This file holds band gaps for 13 crystals that contain scandium. The values come from PBE calculations run in GPAW 26.7.0. Before these calculations, all structures had been relaxed with PBEsol. The mean atomic mass is not a calculated result. It follows from the formula.

| crystal | structure | mean atomic mass (u) | band gap (eV) |
|---|---|---|---|
| ScRe2SiC | Cmcm | 91.5 | 0.0 |
| ScBiSeO2 | Cmcm | 73.0 | 1.0 |
| ScInB2N4 | P3m1 | 29.7 | 1.3 |
| ScGaIn2O6 | P-6m2 | 44.0 | 1.9 |
| ScGa3O6 | P-3m1 | 35.0 | 2.4 |
| ScAlN2 | P4/mmm | 25.0 | 0.7 |
| Sc3InO6 | R-3 | 34.6 | 4.0 |
| ScHfB2 | Pmc2_1 | 61.3 | 0.0 |
| LaScAlBiO6 | I-4 | 51.6 | 2.4 |
| ScAlN2 | R-3m | 25.0 | 0.8 |
| ScBe5 | P6/mmm | 15.0 | 0.0 |
| ScInO3 | R-3 | 41.6 | 3.3 |
| Sc2CN | P4/mmm | 29.0 | 0.0 |

The band gap does not follow the mean atomic mass in any clear way in these data. 6 crystals in the table contain oxygen. Their mean band gap is 2.5 eV, against 0.4 eV for the rest.

The band gaps here come from PBE. They are usually smaller than measured ones.